Here 7 crystals that contain sulfur are listed with maximum atomic spin moments. These values were calculated in SIESTA 5.4.2 with revPBE. The crystal structures had been relaxed beforehand with PBEsol. Unlike the other columns, the mean atomic mass follows directly from the formula.

```
crystal            max. spin moment of an atom (μB)  mean atomic mass (u)
MnS (R-3m)                                     4.25                    43
CaFeSO (P6_3mc)                                3.36                    36
Ti2MnSe2S2 (C2/m)                              3.50                    53
VS2 (Pa-3)                                     1.59                    38
MnS2 (Pa-3)                                    1.09                    40
FeBiS3 (R3m)                                   2.51                    72
Ca3MnReS7 (I4mm)                               3.26                    49
```

The maximum atomic spin moment ranges from 1.09 μB for MnS2 to 4.25 μB for MnS. No clear link between the mean atomic mass and the maximum atomic spin moment appears in these data.